**Point defects in crystals that contain magnesium: calculated maximum atomic spin moment and maximum gap near the Fermi level**

The table lists the maximum atomic spin moment and maximum gap near the Fermi level of 6 point defects in crystals that contain magnesium. We calculate all values with PBE in VASP. Before computing these values, we optimize the structures with r2SCAN.

\begin{tabular}{lrrrr}
\hline
crystal & crystal structure & defect & max. spin moment of an atom (μB) & max. gap near the Fermi level (eV) \\
\hline
MgBe4Se4S & Imm2 & P-doped, cell of 50 atoms & 0.3 & 2.2 \\
CsMgF3 & cubic perovskite & 12.5\% In & 0.5 & 3.4 \\
Mg2Al3GaO8 & R-3m & Al vacancy, cell of 27 atoms & 0.4 & 3.8 \\
MgS & rock salt & Sb-doped, cell of 54 atoms & 0.2 & 1.5 \\
Mg2Zn3S5 & R3m & Zn vacancy (site 2 of 3), cell of 29 atoms & 0.3 & 2.1 \\
MgCd2Se3 & Cmc2\_1 & Sb-doped, cell of 24 atoms & 0.3 & 0.5 \\
\hline
\end{tabular}

The largest maximum atomic spin moment belongs to CsMgF3 with 12.5% In (0.5 μB) and the smallest maximum atomic spin moment to Sb-doped MgS (0.2 μB). A larger maximum atomic spin moment mostly goes with a larger maximum gap near the Fermi level in this set. One exception is CsMgF3 with 12.5% In: its maximum atomic spin moment is larger than that of the Al vacancy in Mg2Al3GaO8 (0.5 μB against 0.4 μB), yet its maximum gap near the Fermi level is smaller (3.4 eV against 3.8 eV).